**Table of longitudinal speed of sound, bulk modulus and formation energy for crystals of space group P2_1/c that contain oxygen**

This log entry collects the longitudinal speed of sound, bulk modulus and formation energy of 9 crystals of space group P2_1/c that contain oxygen, calculated at the MACE-MPA-0+D3(BJ) level in MACE 0.3.16. The mean atomic mass follows from the formula alone and is not an output of the runs.

```
crystal    longitudinal speed of sound (km/s)  bulk modulus (GPa)  formation energy (eV/atom)  mean atomic mass (u)
HfO2                                    5.579               194.1                       −3.80                  70.2
HfGeO4                                  6.421               193.9                       −2.76                  52.5
ScTaPb2O6                               5.244               161.8                       −2.58                  73.6
NaTeHO4                                 2.903                16.0                       −1.30                  30.8
CaBeO4                                  7.505               117.8                       −1.73                  18.8
Sr2TaBiO6                               4.957               117.5                       −2.69                  66.1
ZrGeO4                                  7.567               191.5                       −2.64                  38.0
TeSeO6                                  6.480               120.6                       −0.69                  37.8
BaCaO4                                  5.443                88.8                       −2.13                  40.2
```

Range of bulk modulus: from 16.0 GPa for NaTeHO4 up to 194.1 GPa for HfO2. There is a general tendency for a higher bulk modulus to come with a lower formation energy. Compared with BaCaO4, TeSeO6 has a higher bulk modulus, 120.6 GPa against 88.8 GPa, and nevertheless a higher formation energy, −0.69 eV/atom against −2.13 eV/atom.